The table below lists the density, density of states near the Fermi level and Fermi velocity of 13 crystals of two elements, as calculated with PBE in VASP. The mean atomic mass is included for reference. It is determined by the formula, not by the calculations.

| crystal | structure | mean atomic mass (u) | density (g/cm³) | DOS within 0.2 eV of the Fermi level (states/eV per atom) | mean Fermi velocity (×10⁵ m/s) |
|---|---|---|---|---|---|
| NiIr2 | CdI2 type | 148 | 18.203 | 1.35 | 3.797 |
| W3Mo | Immm | 162 | 16.722 | 0.50 | 7.257 |
| CrW | Cmmm | 118 | 13.900 | 0.70 | 5.205 |
| TaB | rock salt | 96 | 13.088 | 0.19 | 6.136 |
| Ag3W | I4/mmm | 127 | 12.363 | 0.99 | 2.188 |
| TaAs | wurtzite | 128 | 10.383 | 0.77 | 2.396 |
| HfS | rock salt | 105 | 10.191 | 0.59 | 8.527 |
| ZrRh | CsCl type | 97 | 9.001 | 0.97 | 5.404 |
| Cu2Te | F-43m | 85 | 7.576 | 0.26 | 4.698 |
| In2Cu | R3m | 98 | 7.470 | 0.41 | 10.412 |
| Fe3Si | Cu3Au type | 49 | 7.138 | 0.75 | 2.392 |
| BAs | rock salt | 43 | 5.781 | 0.40 | 12.205 |
| TiAs | zinc blende | 61 | 4.257 | 1.07 | 2.668 |

At 18.203 g/cm³, the density of NiIr2 is the highest in this set. That of TiAs, at 4.257 g/cm³, is the lowest. As a rule, though not without exceptions, the crystals with the higher density are also those with the higher mean atomic mass. One exception is TaB, compared with HfS. Although the density of TaB is higher (13.088 g/cm³ against 10.191 g/cm³), its mean atomic mass (96 u) is lower than that of HfS (105 u). Heavier atoms would by themselves make HfS denser than TaB. They occupy more space, however (17.2 Å³ per atom against 12.2 Å³), and this accounts for its lower density. Averaged over the 3 crystals that contain tungsten, the density is 14.328 g/cm³. For the others, the average is 9.309 g/cm³.